Listed below are the surface energy, density of states near the Fermi level and work function of 7 films with (111) faces. The values were calculated with ABINIT at the PBE level.

| crystal | crystal structure | film | surface energy (J/m²) | DOS within 0.2 eV of the Fermi level (states/eV per atom) | work function (eV) |
|---|---|---|---|---|---|
| K(111) | bcc | 21.4 Å | 0.1 | 0.872 | 2.20 |
| AuBi2(111) | fluorite | 8.2 Å | 0.4 | 0.450 | 4.00 |
| Ag(111) | fcc | 21.5 Å | 0.7 | 0.292 | 4.39 |
| Al(111) | fcc | 18.7 Å | 0.8 | 0.410 | 4.08 |
| Sc(111) | fcc | 5.4 Å | 1.1 | 2.816 | 3.52 |
| Ir2P(111) | antifluorite | 12.9 Å | 1.9 | 0.403 | 4.96 |
| Rh(111) | fcc | 4.4 Å | 2.0 | 1.858 | 5.18 |

As a general tendency, crystals whose work function is larger also have a higher surface energy. One counterexample is found in Ag(111), whose work function is larger than that of Sc(111) (4.39 eV against 3.52 eV) while its surface energy is lower (0.7 J/m² against 1.1 J/m²). Among the crystals listed, Rh(111) exhibits the highest surface energy, at 2.0 J/m², while K(111) exhibits the lowest, at 0.1 J/m².